Each row holds one of 9 films that contain sulfur, together with its band gap and electron affinity. The values come from HSE06@PBE calculations run in GPAW 26.7.0. All structures were first relaxed with PBE, and these relaxed structures were used here.

```
crystal,crystal structure,film,band gap (eV),electron affinity (eV)
LiGaS2(11-20),R3m,5.4 Å,3.4,3.462
NaS2(110),I-42d,6.9 Å,3.1,2.938
CdSO4(100),Pmn2_1,9.9 Å,4.6,4.419
RbNaS(111),–,"9 Å, Na at the surface",2.5,2.347
SnPbSeS(11-20),R3m,10.7 Å,1.0,3.801
CdHgS2(11-20),P3m1,8.4 Å,2.1,4.429
LiAlS2(11-20),R3m,9.5 Å,3.2,3.482
Pb2TeS(110),P4/mmm,6.3 Å,1.3,3.437
Cs2TeC2SN2(100),–,"8 Å, Te at the surface",4.3,1.351
```

As far as this table goes, electron affinity does not follow band gap in any clear way. The largest electron affinity in the table belongs to CdHgS2(11-20), at 4.429 eV, and the smallest to Cs2TeC2SN2(100), at 1.351 eV.